The table lists the change in volume per atom and distance to the site's neighbours of 10 point defects in crystals that contain oxygen. All values were calculated with r2SCAN in the unnamed code.

| crystal | crystal structure | defect | change in volume (%) | mean distance to neighbours (Å) |
|---|---|---|---|---|
| Bi2O3 | P31c | 12.5% Cd | -0.85 | 2.292 |
| Al4CO4 | Cmc2_1 | 12.5% S | 5.35 | 2.192 |
| Ta2O5 | Cmmm | 12.5% Bi | 1.82 | 2.064 |
| SnO2 | rutile | 12.5% Na | 3.01 | 2.238 |
| AlCuO2 | P6_3/mmc | Pt-doped, cell of 32 atoms | 0.60 | 1.994 |
| GeO2 | Pbcn | Bi-doped, cell of 24 atoms | 7.46 | 2.153 |
| LiNbO3 | R3c | Ga-doped, cell of 40 atoms | 0.62 | 2.015 |
| La2O3 | P-3m1 | Se-doped, cell of 45 atoms | 4.33 | 2.809 |
| MoBi6O12 | R-3 | Ge-doped, cell of 57 atoms | -0.30 | 2.442 |
| ZnCdO2 | P3m1 | Ga-doped, cell of 36 atoms | 0.17 | 1.891 |

There is no clear link between the change in volume per atom and the distance to the site's neighbours here.